### Calculated density of states near the Fermi level and density of crystals that contain calcium

The following table gives calculated values of density of states near the Fermi level and density for 9 crystals that contain calcium. The calculations were carried out in VASP 6.6.1 at the PBE+D3 level.

| crystal | DOS within 0.2 eV of the Fermi level (states/eV per atom) | density (g/cm³) |
|---|---|---|
| Sr3Ca (Cu3Au type) | 1.222 | 2.492 |
| Ca4Li2ZnCd (R-3m) | 0.971 | 2.699 |
| Ca4Li2CdAg (R-3m) | 0.921 | 2.956 |
| Ca4Li2CdHg (R-3m) | 0.943 | 3.675 |
| CaCdPb (P-62m) | 0.218 | 7.171 |
| CaHgBi (half-Heusler) | 0.684 | 8.022 |
| CaAuBi (half-Heusler) | 0.123 | 9.099 |
| CaPb3 (Cu3Au type) | 0.373 | 9.315 |
| CaTl3 (Cu3Au type) | 0.571 | 9.723 |

On the whole, the density of states near the Fermi level is lower where the density is higher, even if not every pair of crystals follows this pattern. One pair that departs from this trend is CaTl3 and CaCdPb. Although the density of CaTl3 is higher (9.723 g/cm³ compared with 7.171 g/cm³), its density of states near the Fermi level of 0.571 states/eV per atom is higher than the 0.218 states/eV per atom found for CaCdPb. For the 3 crystals that contain lithium, the mean density of states near the Fermi level is 0.945 states/eV per atom, and for all other crystals in the table it is 0.532 states/eV per atom. At the upper end of the density of states near the Fermi level values stands Sr3Ca with 1.222 states/eV per atom, and at the lower end stands CaAuBi with 0.123 states/eV per atom.